Magnesium-doped crystals: computed maximum gap near the Fermi level and distance to the site's neighbours

The maximum gap near the Fermi level and distance to the site's neighbours given below were computed for 11 magnesium-doped crystals at the PBE level, with VASP used for all runs.

| crystal | crystal structure | defect | max. gap near the Fermi level (eV) | mean distance to neighbours (Å) |
|---|---|---|---|---|
| Li5PCl2 | P2/m | Mg-doped, cell of 32 atoms | 0.8 | 2.7392 |
| BiSbTe2Se | – | Mg-doped, sheet, cell of 20 atoms | 0.7 | 2.9083 |
| NaLuO2 | I4_1/amd | Mg-doped, cell of 32 atoms | 3.8 | 2.1082 |
| Al5InN6 | Cm | Mg-doped, cell of 36 atoms | 2.5 | 2.0806 |
| Al4Sb2AsP | P-42m | Mg-doped, cell of 32 atoms | 0.4 | 2.6768 |
| Na3Ag2Cl5 | R-3m | Mg-doped, cell of 30 atoms | 2.3 | 2.5669 |
| Al5GaN6 | P31m | Mg-doped, cell of 36 atoms | 3.5 | 2.0478 |
| Ag3BrCl2 | Immm | Mg-doped, cell of 30 atoms | 0.8 | 2.6267 |
| GaInSeS | – | Mg-doped, sheet, cell of 36 atoms | 0.9 | 2.5712 |
| Li2NbMn3O8 | C2/m | Mg-doped, cell of 28 atoms | 0.9 | 2.0978 |
| ScAlN2 | Cm | Mg-doped, cell of 24 atoms | 3.0 | 2.0957 |

Where a crystal has a larger maximum gap near the Fermi level than another, its distance to the site's neighbours is in most cases smaller. A counterexample is given by Mg-doped NaLuO2 and Mg-doped Al5InN6. Although Mg-doped NaLuO2 has the larger maximum gap near the Fermi level (3.8 eV against 2.5 eV), a larger distance to the site's neighbours is obtained for it (2.1082 Å against 2.0806 Å).